## Band gap and density for a set of crystals that contain gallium

The table lists the band gap and density of 15 crystals that contain gallium, calculated with PBE+D3(BJ) in VASP 6.6.1.

| crystal | band gap (eV) | density (g/cm³) |
|---|---|---|
| GaBiO3 (R3c) | 3.1 | 8.9 |
| GaBiI (P-3m1) | 0.0 | 7.3 |
| GaSb3Te6 (Cm) | 0.0 | 6.5 |
| SrGaCu2 (R-3m) | 0.0 | 5.8 |
| GaCuI3Br (Cm) | 0.0 | 5.6 |
| GaIn3As3P (Amm2) | 0.0 | 5.3 |
| Al2GaInSe6 (P-3m1) | 0.0 | 5.0 |
| Al2GaInSe6 (Cm) | 0.5 | 5.0 |
| Ga2SbP (R3m) | 0.0 | 5.0 |
| Ga2SiTe (P3m1) | 0.0 | 4.8 |
| AlGaSbAs (P3m1) | 0.3 | 4.7 |
| GaAlN2 (Pmn2_1) | 2.9 | 4.7 |
| Sr3GaN3 (P6_3/m) | 0.6 | 4.7 |
| MgAlGaS4 (R3m) | 0.4 | 3.0 |
| GaB7P2N6 (Cm) | 0.0 | 2.8 |

No clear relation between density and band gap is apparent in this set. The density averages 4.1 g/cm³ over the 3 entries that contain nitrogen and 5.6 g/cm³ over all other entries.